**Poisson's ratio, Young's modulus and Debye temperature of crystals that contain tin**

The table lists the Poisson's ratio, Young's modulus and Debye temperature of 19 crystals that contain tin. All values were calculated with SevenNet-l3i5 in SevenNet.

| crystal | structure | Poisson's ratio | Young's modulus (GPa) | elastic Debye temperature (K) |
|---|---|---|---|---|
| CsRbSnCl6 | F-43m | 0.30 | 11.4 | 123.9 |
| Cu5Ag7Sn3Sb | Pmm2 | 0.43 | 34.5 | 149.4 |
| Sn3PbTe4 | Pm-3m | 0.26 | 55.3 | 186.4 |
| TiSnPb2O6 | Pmm2 | 0.32 | 66.4 | 247.2 |
| Mg4GeSn | P4/mmm | 0.35 | 41.9 | 251.2 |
| CoNi2Sn2S2 | C2/m | 0.34 | 68.0 | 252.2 |
| CoRu2Sn | Heusler | 0.42 | 103.7 | 254.3 |
| FeCoSn2 | P2_1 | 0.39 | 96.8 | 261.4 |
| HfSi2SnO8 | P2_1 | 0.07 | 37.4 | 274.8 |
| V3Mn3Sn2 | Amm2 | 0.37 | 116.2 | 318.6 |
| Si5Ge6Sn | C2 | 0.30 | 87.3 | 331.6 |
| HfSnO3 | Pnma | 0.27 | 160.5 | 383.9 |
| Zn4SiSnO8 | F-43m | 0.38 | 107.5 | 392.6 |
| CaZnSn2O6 | R3 | 0.33 | 114.9 | 394.2 |
| SiSn3O8 | C2 | 0.32 | 110.5 | 394.3 |
| SnSiO3 | P2/c | 0.23 | 107.3 | 420.3 |
| ZrTiSn2O6 | P4/mmm | 0.31 | 189.2 | 493.7 |
| Ba2TiSnO6 | Fm-3m | 0.24 | 230.0 | 521.3 |
| Sc2Sn2O7 | Fd-3m | 0.29 | 210.5 | 558.2 |

Among these crystals, the Young's modulus of Ba2TiSnO6 is highest, at 230.0 GPa. The Young's modulus of CsRbSnCl6 is lowest, at 11.4 GPa. The table shows a trend. Where the Young's modulus is higher, the Debye temperature is mostly higher.

One exception is V3Mn3Sn2. It has a higher Young's modulus than SnSiO3 (116.2 GPa against 107.3 GPa), but its Debye temperature is lower (318.6 K against 420.3 K). 3 crystals in the table contain titanium. Their mean Young's modulus is 161.9 GPa, against 91.5 GPa for the rest.